For 10 crystals that contain barium, the bulk modulus, mean nearest-neighbour distance and maximum zone-centre phonon frequency without LO shift were calculated with SIESTA at the PBE level and are given in the table.

```
crystal           structure  bulk modulus (GPa)  mean nearest-neighbour distance (Å)  max. phonon at Γ, no LO shift (cm⁻¹)
BaSnS2                 R-3m                  48                                3.065                                 226.1
BaF2               fluorite                  63                                2.702                                 247.7
BaCd3S4               Pm-3m                  58                                2.909                                 317.9
BaLi5                P6/mmm                  12                                3.153                                 325.0
BaTaO3     cubic perovskite                 177                                2.232                                 535.8
Ba2NbAlO6             Fm-3m                 159                                2.172                                 729.4
Ba2ScNbO6             Fm-3m                 143                                2.212                                 759.6
Ba2YNbO6              Fm-3m                 137                                2.236                                 777.5
BaSrHf2O6             Fm-3m                 158                                2.264                                 819.3
BaO2                 I4/mmm                  66                                1.920                                 868.7
```

With 177 GPa, BaTaO3 has the highest bulk modulus in the table, while BaLi5 has the lowest, 12 GPa. For most crystals in the table, a larger mean nearest-neighbour distance corresponds to a lower bulk modulus. This does not hold for BaTaO3 and BaO2: BaTaO3 has the larger mean nearest-neighbour distance of the two, 2.232 Å compared with 1.920 Å, while its bulk modulus of 177 GPa is higher than the 66 GPa of BaO2.